Table of band gap, effective hole mass and effective electron mass for crystals that contain oxygen

For 6 crystals that contain oxygen I calculated the band gap, effective hole mass and effective electron mass with LAK, running the calculations in VASP 6.6.1. The results are in the table that follows. For the structures themselves I relied on a prior relaxation with PBE. The mean atomic mass is not a result of the calculations. It follows from the formula.

```
crystal	structure	band gap (eV)	hole mass (mₑ)	mean atomic mass (u)	electron mass (mₑ)
Na4RuO4	I4/m	0.5	4.375	29	5.601
Sn4Bi3SbO14	R-3m	2.7	3.903	66	0.413
ZrHf2SnO8	Pm	3.4	1.520	58	0.491
Sr2HfPbO6	P4/m	1.7	1.253	66	0.349
MgO	P6_3mc	4.3	1.181	20	0.360
LaYSc2O6	R32	4.7	0.874	41	0.937
```

The band gap ranges from 0.5 eV for Na4RuO4 to 4.7 eV for LaYSc2O6. A larger effective hole mass usually goes with a smaller band gap here. The tendency does not hold for Sn4Bi3SbO14 and Sr2HfPbO6. The effective hole mass of Sn4Bi3SbO14 is 3.903 mₑ and that of Sr2HfPbO6 is 1.253 mₑ, but the band gap of Sn4Bi3SbO14, 2.7 eV, is larger than the 1.7 eV of Sr2HfPbO6.